We compute the volume per atom, minimum optical phonon frequency, density and maximum zone-centre phonon frequency without LO shift of 7 crystals of space group P-6m2 with GFN1-xTB, using tblite, and collect the results in the table below.

| crystal | volume per atom (Å³) | min. optical phonon at Γ (cm⁻¹) | density (g/cm³) | max. phonon at Γ, no LO shift (cm⁻¹) |
|---|---|---|---|---|
| GeC11 | 10.6 | -934.4 | 2.7 | 2217.16 |
| PbC11 | 12.1 | -1084.1 | 3.9 | 2446.46 |
| WMoSe2S2 | 18.2 | 20.2 | 7.6 | 436.19 |
| W2Se3S | 18.3 | 15.7 | 9.6 | 415.16 |
| SnC11 | 11.1 | -1079.8 | 3.1 | 2428.65 |
| SiC11 | 9.9 | -925.3 | 2.2 | 2183.09 |
| BAs | 17.3 | -224.4 | 4.1 | 866.74 |

Sorting the crystals by density gives exactly the same order as sorting them by volume per atom. The largest volume per atom belongs to W2Se3S (18.3 Å³) and the smallest volume per atom to SiC11 (9.9 Å³). For the 4 entries that contain carbon, the average volume per atom comes to 10.9 Å³, while the remaining entries average 17.9 Å³. The series SiC11 9.9 Å³, GeC11 10.6 Å³, SnC11 11.1 Å³, PbC11 12.1 Å³ differs in one element only, taken down a group, and shows a volume per atom that rises throughout.

A minus sign in front of a frequency marks it as imaginary. Such a mode means that the crystal is unstable in the structure listed.